The following values of density, formation energy, effective hole mass and band gap were obtained from LDA calculations in GPAW for 10 crystals that contain carbon.

| crystal | density (g/cm³) | formation energy (eV/atom) | hole mass (mₑ) | band gap (eV) |
|---|---|---|---|---|
| TiSi7C8 (P3m1) | 3.4 | −0.20 | 0.9 | 0.804 |
| Si7GeC8 (F-43m) | 3.6 | −0.17 | 0.5 | 1.393 |
| Sc2CS (R3m) | 3.0 | −0.91 | 1.0 | 0.667 |
| SiPbC2 (P-4m2) | 8.0 | 0.73 | 0.3 | 1.145 |
| Si7PbC8 (F-43m) | 4.7 | 0.05 | 0.7 | 1.518 |
| Zn3SiGe2C3S3 (P31m) | 4.9 | −0.10 | 0.5 | 1.385 |
| Si7SnC8 (F-43m) | 4.0 | −0.07 | 0.7 | 1.396 |
| SiSn3C4 (P-43m) | 6.4 | 0.56 | 0.5 | 1.711 |
| Ca2MgC3N6 (C2/m) | 2.5 | −0.97 | 0.9 | 3.532 |
| Hf2CN4 (P-3m1) | 8.5 | −1.39 | 1.6 | 2.477 |

As a general tendency, the effective hole mass is smaller where the formation energy is higher. The tendency does not hold for every pair. For Si7PbC8, the formation energy is higher than for Si7GeC8 (0.05 eV/atom and −0.17 eV/atom), but the effective hole mass is larger (0.7 mₑ and 0.5 mₑ).